Here we look at 8 crystals that contain aluminium. For each one, the effective hole mass, linear thermal expansion coefficient at 300 K, elastic constant C12 and density were computed with PBEsol, using VASP, and the results are collected in the table.

```
crystal            hole mass (mₑ)  linear thermal expansion at 300 K (×10⁻⁶/K)  C12 (GPa)  density (g/cm³)
InAlN2 (I-42d)              0.408                                            3     135.14              5.5
InAlSb2 (R3m)               0.072                                            5      31.65              5.0
AlIn2AsP2 (I-4m2)           0.158                                            4      32.38              4.5
AlIn2P3 (I-4m2)             0.207                                            4      33.79              4.1
GaAl3As4 (I-42m)            0.196                                            4      53.24              4.1
LiAlTe2 (I-42d)             0.395                                            9      20.24              4.1
Al4SbAs2P (P-42m)           0.225                                            3      52.45              3.6
AlBPN (P3m1)                0.392                                            3      85.33              3.0
```

Scanning the elastic constant C12 column, you will find the largest value for InAlN2, at 135.14 GPa, and the smallest for LiAlTe2, at 20.24 GPa. There is a tendency here, though not a strict law. A higher elastic constant C12 generally goes with a smaller linear thermal expansion coefficient at 300 K. GaAl3As4 and Al4SbAs2P run against this tendency. GaAl3As4 has the higher elastic constant C12 of the two (53.24 GPa and 52.45 GPa), while its linear thermal expansion coefficient at 300 K is larger (4 ×10⁻⁶/K and 3 ×10⁻⁶/K).